Computed values of outward shift of the neighbours, defect formation energy and maximum shift of a host atom for tellurium vacancies

For 9 tellurium vacancies, the outward shift of the neighbours, defect formation energy and maximum shift of a host atom were calculated with rev-vdW-DF2 in VASP, and the results are collected in the following table.

```
crystal     crystal structure                                                                  defect  mean outward shift of neighbours (Å)  defect formation energy (eV)  max. shift of a host atom (Å)
PtTeSe                   P3m1                                            Te vacancy, cell of 26 atoms                                 0.025                           2.3                           0.10
NbWTeS3                  P3m1  Te vacancy, +0.8% biaxial strain in the (0001) plane, cell of 23 atoms                                -0.085                           2.1                           0.11
Sc2MnGeTe5               P3m1                              Te vacancy (site 3 of 5), cell of 35 atoms                                 0.036                           3.2                           0.12
Sc2Ge2Te5               P-3m1                             Te vacancy (next to 3 Sc), cell of 35 atoms                                 0.134                           3.4                           0.13
GaGe2SbTe5               P3m1                    Te vacancy (next to 3 Ga and 3 Ge), cell of 35 atoms                                 0.119                           1.2                           0.17
CrTeSe                   P3m1                                            Te vacancy, cell of 26 atoms                                 0.171                           1.5                           0.18
NbWTe4                  P-6m2                              Te vacancy (next to 3 W), cell of 23 atoms                                -0.183                           3.2                           0.24
MgSnTeS                   R3m                                            Te vacancy, cell of 27 atoms                                -0.092                           1.5                           0.39
VFeTe4                  P-6m2                              Te vacancy (next to 3 V), cell of 23 atoms                                 0.477                           1.6                           1.66
```

At one end of the range lies the Te vacancy in VFeTe4, with an outward shift of the neighbours of 0.477 Å, and at the other end lies the Te vacancy in NbWTe4, with an outward shift of the neighbours of -0.183 Å. No clear relation between the outward shift of the neighbours and the defect formation energy can be discerned in this table.